## Calculated density, minimum optical phonon frequency and volume per atom of crystals that contain copper

The table below contains 7 crystals that contain copper, together with their density, minimum optical phonon frequency and volume per atom as calculated in VASP with GAM.

| crystal | structure | density (g/cm³) | min. optical phonon at Γ (cm⁻¹) | volume per atom (Å³) |
|---|---|---|---|---|
| TiCu | P4/nmm | 6.248 | 191.01 | 14.81 |
| AlCuRu2 | Heusler | 9.095 | 171.26 | 13.36 |
| AlCuPd2 | I4/mmm | 8.811 | 141.12 | 14.29 |
| AlCuPt2 | I4/mmm | 14.037 | 109.37 | 14.22 |
| CuPN2 | I-42d | 5.065 | 95.08 | 10.04 |
| In2CuAgS4 | I-4 | 4.485 | 50.87 | 24.50 |
| AlCuS2 | P6_3/mmc | 3.373 | 28.11 | 19.04 |

Of all crystals listed, AlCuPt2 has the highest density (14.037 g/cm³), while AlCuS2 has the lowest (3.373 g/cm³). Crystals with a higher minimum optical phonon frequency tend to have a higher density as well. An exception is found in TiCu and AlCuPt2: although the minimum optical phonon frequency of TiCu is higher (191.01 cm⁻¹ against 109.37 cm⁻¹), its density is lower than that of AlCuPt2 (6.248 g/cm³ against 14.037 g/cm³). For the 4 crystals that contain aluminium, the density averages 8.829 g/cm³. The other crystals average 5.266 g/cm³.